Table of maximum atomic spin moment and work function for films that contain manganese

The table contains 12 films that contain manganese. For each crystal it shows the maximum atomic spin moment and work function, calculated with LDA in CP2K. The crystal structures were relaxed beforehand with a different method, PBEsol.

| crystal | crystal structure | film | max. spin moment of an atom (μB) | work function (eV) |
|---|---|---|---|---|
| MnCrAs2(010) | Pmc2_1 | 6.1 Å | 3.281 | 3.4 |
| MnAlGe(100) | P4/nmm | 3.9 Å | 3.396 | 4.4 |
| MnAl2Si(10-10) | P6_3/mmc | 6.9 Å | 3.252 | 4.4 |
| Mn2ZnAl(110) | P4/mmm | 3.8 Å | 3.614 | 4.4 |
| Mn3Sn(0001) | P6_3/mmc | 4.2 Å | 3.383 | 4.4 |
| MnNi2Sb(110) | Heusler | 6.3 Å | 4.129 | 4.5 |
| MnCdSeS(11-20) | R3m | 5.7 Å | 4.552 | 4.5 |
| MnAl(110) | P4/mmm | 3.9 Å | 3.132 | 4.6 |
| MnP(100) | Pnma | 7.7 Å | 2.595 | 4.9 |
| MnSiSb2(11-20) | P3m1 | 6.0 Å | 4.214 | 5.0 |
| MnZnSe2(10-10) | P-3m1 | 9.8 Å | 4.536 | 5.0 |
| MnS2(001) | Fd-3m | 9.3 Å | 3.006 | 5.4 |

Of all crystals in the table, MnCdSeS(11-20) has the largest maximum atomic spin moment and MnP(100) the smallest. For these crystals, the work function and the maximum atomic spin moment are not related in any obvious way.